**Mean nearest-neighbour distance and density of crystals of space group Cmmm that contain copper**

Computed with vdW-DF-C09 (SIESTA): mean nearest-neighbour distance and density for 11 crystals of space group Cmmm that contain copper. Mean atomic mass comes straight from the formula, not from the calculations.

```
crystal,mean nearest-neighbour distance (Å),density (g/cm³),mean atomic mass (u)
Al4CuRh,2.5363,4.551,45.7
Al6CuPt3Ir2,2.6377,11.815,99.6
Al6Ni2CuPt3,2.5932,9.480,77.3
AlCu,2.5236,5.549,45.3
Al8CoCuRh2Ru4,2.5449,7.477,59.3
CuIr,2.5662,16.020,127.9
Ti2Al6CuPt3,2.7072,8.529,75.5
CuRu,2.5560,10.616,82.3
Al6CuPt3Rh2,2.6301,10.104,84.7
CoCu,2.4039,9.238,61.2
NiCu,2.4193,9.340,61.1
```

The highest density belongs to CuIr (16.020 g/cm³) and the lowest to Al4CuRh (4.551 g/cm³). A higher density usually goes with a higher mean atomic mass. An exception: NiCu has a higher density than Ti2Al6CuPt3 (9.340 g/cm³, 8.529 g/cm³), and still its mean atomic mass is lower (61.1 u, 75.5 u). More room per atom explains it: 14.706 Å³ for Ti2Al6CuPt3 against 10.867 Å³ for NiCu. As density is mean atomic mass divided by volume per atom, this outweighs the heavier atoms of Ti2Al6CuPt3. The density averages 8.215 g/cm³ over the 7 crystals that contain aluminium and 11.303 g/cm³ over the rest.